In this section we look at 10 gallium-doped crystals, whose change in volume per atom and substitution energy were calculated with r2SCAN in VASP and are given in the table below.

\begin{tabular}{lrrrr}
\hline
crystal & crystal structure & defect & change in volume (\%) & substitution energy (eV) \\
\hline
Si3Sn3N8 & C2 & Ga-doped, cell of 28 atoms & 1.663 & 2.244 \\
HgZnTe2 & P6\_3mc & Ga-doped, cell of 32 atoms & 1.216 & 1.004 \\
La4Pb3 & I-43d & Ga-doped, cell of 28 atoms & -1.028 & 0.997 \\
Zn5Te4S & R3m & Ga-doped, cell of 40 atoms & 0.774 & 0.981 \\
Al3Pd2 & P-3m1 & Ga-doped, cell of 30 atoms & 0.106 & 0.483 \\
TiAl6W & C2/m & Ga-doped, cell of 24 atoms & -0.004 & 0.116 \\
Ti4AlAsC2 & P-6m2 & Ga-doped, cell of 32 atoms & -0.195 & -0.198 \\
Hg3Te2S & P3m1 & Ga-doped, cell of 24 atoms & -0.819 & -0.310 \\
PbO2 & P4\_2/mnm & Ga-doped, cell of 24 atoms & -3.311 & -0.362 \\
Ge4SnC & P3m1 & Ga-doped, cell of 24 atoms & -2.812 & -0.829 \\
\hline
\end{tabular}

In most cases, a crystal with a larger change in volume per atom also has a higher substitution energy, though this should be read as a tendency rather than a strict rule. Looking closely, Ga-doped TiAl6W and Ga-doped La4Pb3 do not fit the pattern. The change in volume per atom is -0.004 % for Ga-doped TiAl6W and -1.028 % for Ga-doped La4Pb3, while the substitution energy is 0.116 eV for Ga-doped TiAl6W and 0.997 eV for Ga-doped La4Pb3, so the substitution energy of Ga-doped TiAl6W is lower.

All defects are taken to be neutral, and their energies are given for atoms exchanged with the pure elements.